Table of gap between filled and empty levels and substitution energy for tellurium-doped crystals

What follows is a table of gap between filled and empty levels and substitution energy for 18 tellurium-doped crystals, computed with r2SCAN+D3(BJ) in the unnamed plane-wave code.

<table>
<tr><th>crystal</th><th>crystal structure</th><th>defect</th><th>gap between filled and empty levels (eV)</th><th>substitution energy (eV)</th></tr>
<tr><td>ZnSnP2</td><td>P-4m2</td><td>Te-doped, cell of 32 atoms</td><td>0.00</td><td>1.01</td></tr>
<tr><td>K3I2Cl</td><td>P-3m1</td><td>Te-doped, cell of 24 atoms</td><td>0.00</td><td>2.88</td></tr>
<tr><td>Bi4Se3</td><td>R-3m</td><td>Te-doped, cell of 28 atoms</td><td>0.00</td><td>0.27</td></tr>
<tr><td>In2S3</td><td>R-3c</td><td>Te-doped, cell of 40 atoms</td><td>0.00</td><td>3.56</td></tr>
<tr><td>WS2</td><td>P6_3/mmc</td><td>Te-doped, cell of 24 atoms</td><td>0.11</td><td>6.49</td></tr>
<tr><td>HfSn2SeS5</td><td>P3m1</td><td>Te-doped, cell of 36 atoms</td><td>0.48</td><td>0.84</td></tr>
<tr><td>GeS2</td><td>P4_2/nmc</td><td>Te-doped, cell of 24 atoms</td><td>0.66</td><td>1.02</td></tr>
<tr><td>Bi2Se3</td><td>R-3m</td><td>Te-doped, cell of 35 atoms</td><td>0.68</td><td>0.57</td></tr>
<tr><td>WSeS</td><td>P-6m2</td><td>Te-doped, cell of 48 atoms</td><td>0.78</td><td>1.04</td></tr>
<tr><td>SnSeS</td><td>P2/m</td><td>Te-doped, cell of 24 atoms</td><td>0.86</td><td>0.62</td></tr>
<tr><td>InSe</td><td>P6_3/mmc</td><td>Te-doped, cell of 32 atoms</td><td>0.90</td><td>0.53</td></tr>
<tr><td>W2Se3S</td><td>P3m1</td><td>Te-doped, cell of 24 atoms</td><td>0.96</td><td>0.95</td></tr>
<tr><td>SnS2</td><td>P6_3mc</td><td>Te-doped, cell of 54 atoms</td><td>1.13</td><td>1.90</td></tr>
<tr><td>Al3Ga5Se4S4</td><td>P3m1</td><td>Te-doped, cell of 48 atoms</td><td>1.15</td><td>1.36</td></tr>
<tr><td>SiS2</td><td>CdI2 type</td><td>Te-doped, cell of 72 atoms</td><td>1.31</td><td>1.75</td></tr>
<tr><td>Zn5HgSeS5</td><td>P3m1</td><td>Te-doped, cell of 48 atoms</td><td>1.45</td><td>1.34</td></tr>
<tr><td>As2S3</td><td>P2_1/c</td><td>Te-doped, cell of 40 atoms</td><td>2.01</td><td>0.47</td></tr>
<tr><td>ZnS</td><td>R3m</td><td>Te-doped, cell of 30 atoms</td><td>2.40</td><td>1.45</td></tr>
</table>

The substitution energy ranges from 0.27 eV for Te-doped Bi4Se3 up to 6.49 eV for Te-doped WS2. The substitution energy does not follow the gap between filled and empty levels in any obvious way in this set. The defects are neutral, and their energies refer to atoms exchanged with the pure elements.